## Calculated shear modulus, Poisson's ratio and elastic constant C11 of crystals that contain oxygen

UPET calculations at the PET-OMat-S level gave the shear modulus, Poisson's ratio and elastic constant C11 of 21 crystals that contain oxygen shown in the table.

| crystal | structure | shear modulus (GPa) | Poisson's ratio | C11 (GPa) |
|---|---|---|---|---|
| Li2ZrWO6 | R3 | 81.3 | 0.229 | 219.29 |
| Ba2HfTiO6 | P4mm | 89.8 | 0.232 | 288.54 |
| BaSrZr2O6 | P4/mmm | 89.1 | 0.251 | 294.82 |
| BeO | rock salt | 109.2 | 0.279 | 247.51 |
| MnNiC2O6 | R-3 | 52.9 | 0.292 | 225.85 |
| HfMnNi2O6 | R3 | 79.4 | 0.292 | 299.75 |
| HfO2 | rutile | 100.1 | 0.299 | 260.72 |
| ScMn2BiO6 | R3 | 58.2 | 0.299 | 233.86 |
| MnSnO3 | R3c | 70.2 | 0.299 | 265.93 |
| SrMoGeO6 | P312 | 41.6 | 0.313 | 216.39 |
| TaVO4 | P-42_1m | 87.4 | 0.317 | 277.57 |
| LaO | rock salt | 49.4 | 0.319 | 232.52 |
| CeO2 | fluorite | 70.9 | 0.320 | 334.78 |
| CdAl2O4 | spinel | 72.4 | 0.322 | 237.46 |
| Mg3CdO4 | P3m1 | 39.7 | 0.333 | 157.57 |
| SrPd2O6 | P-31m | 32.5 | 0.334 | 156.91 |
| LuFeNiO4 | R3m | 54.0 | 0.341 | 224.03 |
| Ba2VBiO6 | I4/m | 43.3 | 0.344 | 189.66 |
| ZnCdO2 | P-4m2 | 29.9 | 0.373 | 158.40 |
| Al2PdO4 | spinel | 50.2 | 0.374 | 194.77 |
| Zn2CdCuO4 | P3m1 | 27.6 | 0.388 | 150.06 |

Of all crystals in the table, Zn2CdCuO4 has the highest Poisson's ratio, at 0.388. Li2ZrWO6 has the lowest, at 0.229. The shear modulus and the Poisson's ratio tend to change in opposite directions: crystals with a higher shear modulus mostly have a lower Poisson's ratio. The trend is broken by TaVO4 and MnNiC2O6. With 87.4 GPa, TaVO4 has a higher shear modulus than MnNiC2O6 with 52.9 GPa, but the Poisson's ratio of TaVO4 (0.317) is higher than that of MnNiC2O6 (0.292). LuFeNiO4 and SrMoGeO6 form another exception. Although LuFeNiO4 has a higher shear modulus than SrMoGeO6 (54.0 GPa and 41.6 GPa), the Poisson's ratio of LuFeNiO4 (0.341) is higher than that of SrMoGeO6 (0.313). The 4 crystals that contain cadmium have a mean Poisson's ratio of 0.354. For the others, the mean is 0.302. BaSrZr2O6 and TaVO4 have nearly the same shear modulus (89.1 GPa and 87.4 GPa) but clearly different Poisson's ratios (0.251 and 0.317).